The table below lists the work function, surface energy and mean nearest-neighbour distance of 11 films that contain titanium, all calculated with r2SCAN in VASP 6.6.1.

```
crystal        crystal structure    film  work function (eV)  surface energy (J/m²)  mean nearest-neighbour distance (Å)
TiMoC2(11-20)               R-3m   7.6 Å                3.94                  3.174                                 2.09
TiMoN(110)                I4_1md   7.4 Å                3.45                  2.876                                 1.99
ZrTi4N5(001)                Immm  15.2 Å                2.87                  2.874                                 2.08
HfTiC(010)                  Cmmm   7.6 Å                3.50                  2.711                                 2.17
TiNiGe(010)                 Pnma   7.4 Å                4.46                  2.354                                 2.38
Ti3Al2Ga(100)               C2/m   8.4 Å                4.00                  2.268                                 2.77
TiNbRu2(110)             Heusler   4.4 Å                4.33                  2.241                                 2.55
TiWO4(100)                Pmn2_1   4.3 Å                4.25                  1.627                                 1.84
TiTaSi4(100)                C2/m   6.8 Å                4.38                  1.590                                 2.56
Ti2NbN3(001)              I4/mmm  12.8 Å                3.06                  1.547                                 2.09
Ti5VN6(100)                 C2/m   6.3 Å                2.77                  1.331                                 2.04
```

The mean nearest-neighbour distance and the surface energy do not appear to be related in any clear way for these crystals. For ZrTi4N5(001) the mean nearest-neighbour distance is 2.08 Å, for Ti2NbN3(001) it is 2.09 Å, hardly different. The surface energy of the two, 2.874 J/m² and 1.547 J/m², differs clearly. The surface energy spans a range from 1.331 J/m² for Ti5VN6(100) up to 3.174 J/m² for TiMoC2(11-20).